Listed below are the minimum direct gap and mean nearest-neighbour distance of 11 single layers. None of the values is taken from experiment: each was calculated with PBEsol, with GPAW used for the runs.

| crystal | minimum direct gap (eV) | mean nearest-neighbour distance (Å) |
|---|---|---|
| SiP | 1.79 | 2.268 |
| AsP | 0.69 | 2.298 |
| In2SbF | 0.68 | 2.464 |
| TiSnSe2S2 | 0.99 | 2.494 |
| Pt4SnSe10 | 1.08 | 2.511 |
| ZrHfP2Cl2 | 1.96 | 2.549 |
| AlGaTl2Te2Se2 | 0.79 | 2.551 |
| GaGe2SbS5 | 0.68 | 2.578 |
| PbPTe3 | 1.13 | 2.578 |
| InGeBiSe4 | 0.83 | 2.710 |
| Sc2Sb2Te5S | 0.83 | 2.755 |

At one end of the range lies Sc2Sb2Te5S, whose mean nearest-neighbour distance of 2.755 Å is the largest in the table. At the other end lies SiP, with 2.268 Å. The mean nearest-neighbour distance and the minimum direct gap appear to vary independently of each other in this set.